**Table of point defects in crystals that contain gallium with defect formation energy and maximum gap near the Fermi level**

The table lists defect formation energy and maximum gap near the Fermi level for 16 point defects in crystals that contain gallium. We compute all values with PBE in Quantum ESPRESSO 7.5.

\begin{tabular}{lrrrr}
\hline
crystal & crystal structure & defect & defect formation energy (eV) & max. gap near the Fermi level (eV) \\
\hline
Al3GaO6 & R-3 & Al vacancy (site 2 of 2), cell of 39 atoms & 10.7 & 3.93 \\
Al2GaInN4 & P222\_1 & Al vacancy (site 2 of 2), cell of 31 atoms & 8.7 & 0.47 \\
AlGaO3 & C2/m & O vacancy (next to 2 Al and 1 Ga), cell of 29 atoms & 5.8 & 2.63 \\
YScGaN3 & P3m1 & Ga vacancy, −3\% biaxial strain in the (0001) plane, cell of 23 atoms & 5.7 & 0.84 \\
TiGa2O5 & C2/c & O vacancy (site 3 of 3), cell of 31 atoms & 4.7 & 1.23 \\
GaP & zinc blende & Ga interstitial, cell of 33 atoms & 4.6 & 0.77 \\
Sc2GaN3 & Immm & Ga-on-Sc antisite, cell of 30 atoms & 3.9 & 1.14 \\
GaAlN2 & P3m1 & N vacancy (next to 1 Al and 3 Ga), cell of 31 atoms & 3.6 & 1.80 \\
Ga2AsP & P-4m2 & As vacancy, +1\% biaxial strain in the (001) plane, cell of 31 atoms & 3.3 & 0.27 \\
Al5GaN6 & R3 & Ga-on-Al antisite (site 3 of 3), cell of 48 atoms & 1.9 & 3.52 \\
Al4GaP5 & R3m & Cu interstitial, cell of 31 atoms & 1.9 & 1.38 \\
Al2GaBN4 & Fmm2 & Ga-on-Al antisite (site 1 of 2), cell of 32 atoms & 1.8 & 2.91 \\
Al3GaSb4 & Cm & Sb-on-Al antisite (site 3 of 3), cell of 32 atoms & 1.6 & 0.39 \\
AlGa2InO6 & Cm & In-on-Ga antisite (4-fold site), cell of 30 atoms & 1.6 & 2.02 \\
Al3Ga3P5N & Cm & P-on-Ga antisite (next to 2 N and 2 P), cell of 36 atoms & 1.5 & 0.61 \\
Al3Ga2InN6 & Cm & Al-on-Ga antisite (site 2 of 2), cell of 36 atoms & -1.9 & 2.11 \\
\hline
\end{tabular}

The Al vacancy in Al3GaO6 has the highest defect formation energy in the table, at 10.7 eV, and the Al-on-Ga antisite in Al3Ga2InN6 the lowest, at -1.9 eV. The defect formation energy does not follow the maximum gap near the Fermi level in any clear way here.

Defect energies refer to neutral defects, with atoms exchanged with the pure elements.